## Calculated mean nearest-neighbour distance and layer spacing of sheets that contain magnesium

For 12 sheets that contain magnesium, the mean nearest-neighbour distance and layer spacing were calculated with PET-OMat-S+D3(BJ), using UPET 0.3.1. The values are given in the table below.

\begin{tabular}{lrrr}
\hline
crystal & form & mean nearest-neighbour distance (Å) & layer spacing (Å) \\
\hline
MgSn2O3 & 2 layers & 2.0639 & 4.6196 \\
MgMn2O8 & 3 layers & 1.6436 & 5.7407 \\
CaMgCl4 & 2 layers & 2.5558 & 5.8336 \\
MgZnCl4 & 2 layers & 2.4808 & 5.8409 \\
MgCl2 & 4 layers & 2.5031 & 5.8420 \\
CaMg2Cl6 & 2 layers & 2.5288 & 5.8470 \\
Mg2ZnCl6 & 2 layers & 2.4877 & 5.8607 \\
MgBr2 & 2 layers & 2.6751 & 6.2549 \\
Mg2SnBr6 & 2 layers & 2.7194 & 6.3129 \\
MgPSe3 & 3 layers & 2.3124 & 6.6452 \\
MgCdI4 & 2 layers & 2.9386 & 6.8598 \\
MgPb3I8 & 2 layers & 3.1055 & 6.9523 \\
\hline
\end{tabular}

Crystals with a larger mean nearest-neighbour distance mostly have a larger layer spacing as well. An exception is found in CaMgCl4 and MgPSe3: CaMgCl4 has the larger mean nearest-neighbour distance of the two (2.5558 Å against 2.3124 Å), yet its layer spacing is smaller than that of MgPSe3 (5.8336 Å against 6.6452 Å).